**Films that contain germanium and their mean nearest-neighbour distance and surface energy**

Calculations with PET-OMat-S, run in UPET 0.3.1, provide the mean nearest-neighbour distance and surface energy of the 11 films that contain germanium listed below.

| crystal | crystal structure | film | mean nearest-neighbour distance (Å) | surface energy (J/m²) |
|---|---|---|---|---|
| Si2GeC(11-20) | P3m1 | 10.3 Å | 2.025 | 0.182 |
| Ge3C(11-20) | R3m | 7.3 Å | 2.100 | 0.494 |
| RuGeS(100) | Pmn2_1 | 5.9 Å | 2.333 | 1.231 |
| NiGe(001) | Pnma | 11.5 Å | 2.367 | 1.243 |
| Co3Ge2(11-20) | P-6m2 | 5.8 Å | 2.385 | 1.368 |
| NiPtGe2(100) | Pmn2_1 | 5.5 Å | 2.410 | 1.127 |
| NdCo2Ge2(101) | I4/mmm | 7.3 Å | 2.411 | 1.465 |
| NiRuGe4(11-20) | R-3m | 4.1 Å | 2.420 | 0.884 |
| NiRuGe2(100) | P2_1 | 9.4 Å | 2.440 | 1.337 |
| SiGeSn2(010) | Fmm2 | 7.9 Å | 2.642 | 0.323 |
| GeSn2Te2Se(11-20) | P3m1 | 8.7 Å | 2.815 | 0.173 |

In these data the surface energy shows no consistent dependence on the mean nearest-neighbour distance. Among the crystals in the table, NdCo2Ge2(101) has the highest surface energy, at 1.465 J/m², while GeSn2Te2Se(11-20) has the lowest, at 0.173 J/m². A similar mean nearest-neighbour distance does not imply a similar surface energy: NdCo2Ge2(101) and NiRuGe4(11-20) have mean nearest-neighbour distances of 2.411 Å and 2.420 Å but surface energies of 1.465 J/m² and 0.884 J/m².